I calculated the effective hole mass and effective electron mass of 8 crystals that contain magnesium with r2SCAN in VASP 6.6.1, and the table below lists the results. Mean atomic masses follow from the formulas alone.

| crystal | structure | hole mass (mₑ) | mean atomic mass (u) | electron mass (mₑ) |
|---|---|---|---|---|
| MgZn3CdSe5 | Imm2 | 0.356 | 72.77 | 0.14 |
| MgCdSi4Sn2O12 | C2 | 1.403 | 33.92 | 0.82 |
| Mg2SeS | Cm | 0.777 | 39.91 | 0.25 |
| Mg3P2 | Ia-3 | 0.517 | 26.97 | 0.33 |
| MgZn3Te2S2 | P3m1 | 0.317 | 67.47 | 0.18 |
| Mg6Sb3As | R-3m | 0.380 | 58.60 | 0.26 |
| Mg2ZnO3 | P-3m1 | 1.106 | 27.00 | 0.34 |
| MgPbSeS | P3m1 | 0.606 | 85.63 | 0.45 |

MgCdSi4Sn2O12 has the largest effective electron mass in the table (0.82 mₑ), and MgZn3CdSe5 has the smallest effective electron mass (0.14 mₑ). Crystals with a larger effective electron mass mostly have a larger effective hole mass as well, though not in every case. I note Mg3P2 as an exception. Against Mg2SeS, it has the larger effective electron mass (0.33 mₑ against 0.25 mₑ), while its effective hole mass is smaller (0.517 mₑ against 0.777 mₑ). Mean effective electron mass: 0.22 mₑ over the 3 crystals that contain zinc, 0.42 mₑ over all others.